You'll find 12 point defects in crystals that contain cadmium listed below together with their maximum atomic spin moment and maximum gap near the Fermi level, each calculated with r2SCAN using the unnamed code. For the geometries, I used structures that had been relaxed with PBE beforehand.

```
crystal      crystal structure                                                               defect  max. spin moment of an atom (μB)  max. gap near the Fermi level (eV)
MnCd2S3                   P3m1                                           Se-doped, cell of 24 atoms                               4.3                               0.934
Li2Mn3CdO8                R-3m                                           Mg-doped, cell of 28 atoms                               2.7                               1.469
NbVZnCdO7                   P1                                           Al-doped, cell of 44 atoms                               0.7                               2.307
MgZnCdO3                  P3m1                                           Cu-doped, cell of 24 atoms                               0.7                               0.942
Zn5CdO6                   P3m1                                           Cu-doped, cell of 36 atoms                               0.6                               0.293
MgZnCd2S2O2               Amm2                                            N-doped, cell of 32 atoms                               0.5                               0.965
Zn3CdO4                     Cm                           Cd vacancy (site 2 of 2), cell of 31 atoms                               0.4                               0.820
MgZn4CdO6                   Cm                           Zn vacancy (site 1 of 4), cell of 35 atoms                               0.3                               1.373
Cd2SnO4                   Pbam                                         Cd vacancy, cell of 27 atoms                               0.3                               0.730
ZnCdO2                    Pmm2  Zn vacancy, +1% biaxial strain in the (100) plane, cell of 31 atoms                               0.2                               0.559
CdSnF6                     R-3   Sb-doped, +3% biaxial strain in the (0001) plane, cell of 32 atoms                               0.2                               3.378
Zn6CdO7                   C2/m                           Zn vacancy (site 2 of 3), cell of 41 atoms                               0.1                               1.139
```

Comparing maximum gap near the Fermi level with maximum atomic spin moment across these crystals, I find no recognisable pattern. Sb-doped CdSnF6 has the largest maximum gap near the Fermi level in the table, at 3.378 eV, and Cu-doped Zn5CdO6 the smallest, at 0.293 eV.